Table of mean nearest-neighbour distance and density for crystals that contain copper

Using the unnamed code with PBEsol, we computed mean nearest-neighbour distance and density for 15 crystals that contain copper. The values follow. Only the mean atomic mass is not a calculated quantity, as it is set by the formula.

```
crystal	mean atomic mass (u)	mean nearest-neighbour distance (Å)	density (g/cm³)
Al5CuO8 (Pmna)	23	1.84	4.19
LiCuHBr (P3m1)	38	2.03	4.36
CoCuSi4 (R-3m)	39	2.31	4.87
Al4CuMo (I4/mmm)	45	2.57	4.27
ScCuSi (P-62m)	46	2.54	5.02
CaCu2P2 (I4/mmm)	46	2.47	5.02
Al3CuAg (P3m1)	50	2.50	5.24
ScCu2 (I4/mmm)	57	2.64	6.56
Al2Cu3Ag3 (R-3m)	71	2.57	8.34
Cu2HgSnS4 (I-4)	72	2.33	5.73
Fe6CuPt (P4/mmm)	74	2.51	10.50
Cu2Ag (I4/mmm)	78	2.56	9.88
Zr3HfCu2 (Cm)	97	2.63	8.60
GaCuTe2 (P4/mmm)	97	2.77	7.37
In2CuAgPd4 (Pm)	103	2.73	10.99
```

The largest mean nearest-neighbour distance belongs to GaCuTe2 (2.77 Å), the smallest to Al5CuO8 (1.84 Å). Crystals whose mean atomic mass is higher tend to have a larger mean nearest-neighbour distance as well.

Compared with Al4CuMo, Cu2HgSnS4 has a higher mean atomic mass (72 u, 45 u) and still a smaller mean nearest-neighbour distance (2.33 Å, 2.57 Å). Cu2Ag is another exception: its mean atomic mass is higher than that of ScCu2 (78 u against 57 u), yet its mean nearest-neighbour distance is smaller (2.56 Å against 2.64 Å).